### Results for crystals that contain yttrium: volume per atom and band gap

For 10 crystals that contain yttrium, the volume per atom and band gap were calculated with optB88-vdW using SIESTA, and the table gives the results.

```
crystal	structure	volume per atom (Å³)	band gap (eV)
NaYAsBr	P4/mmm	25.307	0.000
YInSi2O7	C2	12.759	3.374
SrYPb6	Fm-3m	30.817	0.000
YVO4	I4_1/amd	13.510	2.819
YIr2ReSi2	Cmmm	16.722	0.000
LaYO3	C2/m	15.249	3.862
LaYO3	P-3m1	15.146	3.482
YScIn2N4	Cm	13.236	0.946
YAlO3	P6_3/mmc	12.050	3.630
YGaIn2N4	Pm	15.641	0.607
```

Where the volume per atom is larger, the band gap is usually smaller. Compare LaYO3 (C2/m) with YInSi2O7: the volume per atom is 15.249 Å³ against 12.759 Å³, while the band gap is 3.862 eV against 3.374 eV, so LaYO3 (C2/m) has the larger band gap despite the larger volume per atom.

Likewise, the volume per atom of LaYO3 (P-3m1) is larger than that of YScIn2N4, 15.146 Å³ against 13.236 Å³, yet the band gap of LaYO3 (P-3m1) is larger, 3.482 eV against 0.946 eV. The largest volume per atom in the table belongs to SrYPb6, at 30.817 Å³, and the smallest to YAlO3, at 12.050 Å³.